Table of surface energy and mean nearest-neighbour distance for films that contain selenium

The table below lists surface energy and mean nearest-neighbour distance for 10 films that contain selenium. These are calculated values, obtained with PET-OMat-S using UPET 0.3.1.

| crystal | crystal structure | film | surface energy (J/m²) | mean nearest-neighbour distance (Å) |
|---|---|---|---|---|
| Zn2SeS(11-20) | P3m1 | 5.8 Å | 0.317 | 2.335 |
| Bi2SeO2(101) | I4/mmm | 7.5 Å | 0.349 | 2.337 |
| CoSe2(001) | Pa-3 | 11.7 Å | 0.309 | 2.373 |
| BeAg2SnSe4(100) | I-4 | 11.8 Å | 0.549 | 2.396 |
| Mg3Hg2SeS4(11-20) | R3m | 4.1 Å | 0.281 | 2.431 |
| TaNbSe8(110) | P422 | 8.3 Å | 0.018 | 2.473 |
| CdPbTeSe(11-20) | R3m | 6.4 Å | 0.154 | 2.780 |
| Pb5TeSe4(11-20) | R-3m | 6.5 Å | 0.453 | 2.887 |
| Pb5Se4S(110) | I4/mmm | 9.1 Å | 0.210 | 2.993 |
| SrSe(110) | rock salt | 6.6 Å | 0.744 | 3.096 |

SrSe(110) has the highest surface energy, at 0.744 J/m², while TaNbSe8(110) has the lowest, at 0.018 J/m². In this table there is no clear relation between the mean nearest-neighbour distance and the surface energy.